The table below gives the net spin moment per atom and band gap on the k-point mesh of 8 crystals that contain boron, calculated with PBE+U in VASP 6.6.1. Zero stands for any gap under 0.1 eV. The mean atomic mass follows from the formula of each crystal and was not calculated.

| crystal | structure | net moment per atom (μB) | gap on the k-point mesh (eV) | mean atomic mass (u) |
|---|---|---|---|---|
| MgMnB3O7 | Cmme | 0.33 | 0.6 | 18.64 |
| K2MnB4O9 | C2 | 0.19 | 0.9 | 20.02 |
| GdGa3B4O12 | R32 | 0.35 | 4.3 | 30.08 |
| BaCo2B2O7 | C2 | 0.00 | 1.6 | 32.40 |
| CsNiBF6 | Imma | 0.00 | 5.5 | 35.16 |
| GdFeB4 | Pbam | 1.15 | 0.0 | 42.72 |
| Gd3Ni7BC | P6_3/mmc | 1.80 | 0.0 | 75.45 |
| GdIr2B2 | Fddd | 1.46 | 0.0 | 112.66 |

In most cases, going to a crystal with a larger net spin moment per atom brings a smaller band gap on the k-point mesh. GdGa3B4O12 and K2MnB4O9 run against this: GdGa3B4O12 has the larger net spin moment per atom (0.35 μB against 0.19 μB), yet its band gap on the k-point mesh is larger (4.3 eV against 0.9 eV).